The lattice parameter a, band gap, maximum atomic spin moment and degree of spin polarisation near the Fermi level of 10 crystals of space group Fm-3m that contain oxygen fill the table below. None of these numbers is measured. GPAW computes them all with PBE.

| crystal | a (Å) | band gap (eV) | max. spin moment of an atom (μB) | degree of spin polarisation (%) |
|---|---|---|---|---|
| La2MnFeO6 | 7.80 | 0.000 | 3.415 | 99.08 |
| La2CrFeO6 | 7.84 | 0.000 | 3.792 | 22.95 |
| Cd2CoTeO6 | 7.86 | 0.000 | 2.595 | 91.59 |
| La2TiCoO6 | 7.88 | 0.000 | 2.538 | 83.23 |
| La2TiFeO6 | 7.92 | 0.000 | 3.588 | 99.95 |
| La2CoSnO6 | 8.05 | 0.000 | 2.482 | 84.91 |
| TaRuPb2O6 | 8.06 | 0.000 | 0.759 | 80.71 |
| Sr2RuSnO6 | 8.07 | 0.000 | 1.397 | 93.76 |
| Ba2CoMoO6 | 8.12 | 0.000 | 2.586 | 99.97 |
| Ba2ZnOsO6 | 8.17 | 0.000 | 1.233 | 94.06 |

The largest lattice parameter a belongs to Ba2ZnOsO6 (8.17 Å) and the smallest to La2MnFeO6 (7.80 Å). Crystals with a larger maximum atomic spin moment mostly have a smaller lattice parameter a.

With a maximum atomic spin moment of 3.588 μB, La2TiFeO6 outranks Cd2CoTeO6 at 2.595 μB. Its lattice parameter a, however, comes out larger: 7.92 Å for La2TiFeO6 against 7.86 Å for Cd2CoTeO6. The 3 crystals that contain iron have a mean lattice parameter a of 7.85 Å, while the others average 8.03 Å.